Results for crystals with the zinc-blende structure: lattice parameter a and density

In this table you will find 18 crystals with the zinc-blende structure. I computed their lattice parameter a and density with revPBE, running VASP. The mean atomic mass in the table is not a result of the calculations. It follows directly from the formula. With revPBE, volumes tend to come out slightly larger than measured ones, which makes the densities slightly too low.

| crystal | a (Å) | mean atomic mass (u) | density (g/cm³) |
|---|---|---|---|
| AlP | 5.530 | 28.98 | 2.276 |
| BAs | 4.839 | 42.87 | 5.023 |
| SiC | 4.393 | 20.05 | 3.141 |
| ZnS | 5.498 | 48.72 | 3.895 |
| GaSb | 6.266 | 95.74 | 5.168 |
| AlN | 4.419 | 20.49 | 3.154 |
| GaAs | 5.793 | 72.32 | 4.942 |
| CdTe | 6.694 | 120.00 | 5.314 |
| GaP | 5.540 | 50.35 | 3.934 |
| CdSe | 6.269 | 95.69 | 5.159 |
| HgSe | 6.336 | 139.78 | 7.299 |
| InP | 6.000 | 72.90 | 4.485 |
| GaN | 4.573 | 41.87 | 5.813 |
| ZnSe | 5.793 | 72.18 | 4.932 |
| AlAs | 5.762 | 50.95 | 3.537 |
| HgTe | 6.728 | 164.09 | 7.156 |
| GaF | 5.768 | 44.36 | 3.071 |
| CuI | 6.163 | 95.22 | 5.402 |

As a rough rule, the higher the mean atomic mass, the higher the density, with some exceptions. Not every pair fits. For InP and GaN the mean atomic mass is 72.90 u and 41.87 u, the density 4.485 g/cm³ and 5.813 g/cm³, so InP has the lower density in spite of its higher mean atomic mass. For InP the mean atomic mass is larger than for GaN, yet the density is lower. I attribute this to the larger volume per atom of InP: 26.99 Å³, compared with 11.96 Å³. Among the 3 crystals that contain aluminium, the density averages 2.989 g/cm³. Among the others it averages 4.982 g/cm³.